**Crystals of space group Aem2: net spin moments per atom**

For 8 crystals of space group Aem2, the net spin moments per atom listed here come from calculations with r2SCAN, carried out in VASP 6.6.1. The crystal structures used here had previously been brought to equilibrium with PBE+U. One column stands apart: the mean atomic mass is read off the formula, not obtained from the calculations.

```
crystal   mean atomic mass (u)  net moment per atom (μB)
YVS2O8                      28                      0.00
BaLaMnO4                    56                      0.57
CaLaVO4                     42                      0.29
YVSe2O8                     35                      0.00
CrBiS2O8                    38                      0.08
SrLaVO4                     49                      0.29
CaLuVO4                     47                      0.29
LiVPO5                      21                      0.12
```

In most cases, the crystals with the higher mean atomic mass are also the ones with the larger net spin moment per atom. Not every crystal follows suit. Although YVSe2O8 exceeds LiVPO5 in mean atomic mass, with 35 u against 21 u, its net spin moment per atom of 0.00 μB is smaller than that of LiVPO5, which is 0.12 μB. Among the 3 entries that contain lanthanum, the mean net spin moment per atom is 0.38 μB, while for the others it is 0.10 μB.